This table gives calculated values of the mean nearest-neighbour distance and density for 7 crystals that contain silicon. The calculations were carried out with PBEsol in GPAW 26.7.0. Unlike the other columns, the mean atomic mass is not calculated but is fixed by the chemical formula.

| crystal | mean atomic mass (u) | mean nearest-neighbour distance (Å) | density (g/cm³) |
|---|---|---|---|
| W4SiGe7 (Imm2) | 105.99 | 2.6540 | 11.935 |
| TaRuSi (Ima2) | 103.37 | 2.5008 | 11.907 |
| Nb3Si (Cu3Au type) | 76.70 | 2.8458 | 7.816 |
| Zr2TiTaSi8 (C222) | 53.00 | 2.5878 | 5.817 |
| Mn6SiSnC2 (P4/mmm) | 50.04 | 2.0424 | 7.665 |
| Si11GeSn2C2 (Cm) | 40.19 | 2.1695 | 3.563 |
| ZnSiN2 (P-6m2) | 30.37 | 1.8074 | 4.407 |

A larger mean nearest-neighbour distance usually goes together with a higher mean atomic mass in this table. The comparison of Nb3Si with W4SiGe7 runs against this pattern. Although Nb3Si has a larger mean nearest-neighbour distance (2.8458 Å versus 2.6540 Å), its mean atomic mass of 76.70 u is lower than that of W4SiGe7 (105.99 u). The largest mean nearest-neighbour distance in the table belongs to Nb3Si (2.8458 Å), while ZnSiN2 has the smallest (1.8074 Å).